**Crystals that contain gallium: effective electron masses**

What follows is a table of effective electron masses for 10 crystals that contain gallium, computed with PBEsol in Quantum ESPRESSO 7.5. The mean atomic mass is not a result of the calculations. It follows directly from the formula.

| crystal | structure | electron mass (mₑ) | mean atomic mass (u) |
|---|---|---|---|
| Ga5As3P2 | Cm | 0.058 | 64 |
| Ga3AsP2 | I-4m2 | 0.094 | 58 |
| AlGa2In2N5 | Imm2 | 0.117 | 47 |
| GaInCdO4 | R3m | 0.151 | 52 |
| Zn3GaInO6 | R3m | 0.182 | 43 |
| ScAl2Ga2N5 | R3m | 0.239 | 31 |
| Sc2AlGaN4 | P3m1 | 0.288 | 30 |
| Al3GaB2P6 | P31m | 0.361 | 30 |
| YScGa2O6 | P2_1/c | 0.380 | 37 |
| YGaO3 | R-3c | 0.519 | 41 |

YGaO3 has the largest effective electron mass in the table, at 0.519 mₑ. The smallest effective electron mass belongs to Ga5As3P2, at 0.058 mₑ. On the whole, the effective electron mass goes down as the mean atomic mass goes up: where the mean atomic mass is higher, the effective electron mass is mostly smaller. Compare YGaO3 with Sc2AlGaN4: the mean atomic mass is 41 u for YGaO3 and 30 u for Sc2AlGaN4, so YGaO3 has the higher mean atomic mass. Even so, its effective electron mass of 0.519 mₑ is larger than the 0.288 mₑ of Sc2AlGaN4. Among the 3 crystals that contain indium, the effective electron mass averages 0.150 mₑ, while the other crystals average 0.277 mₑ.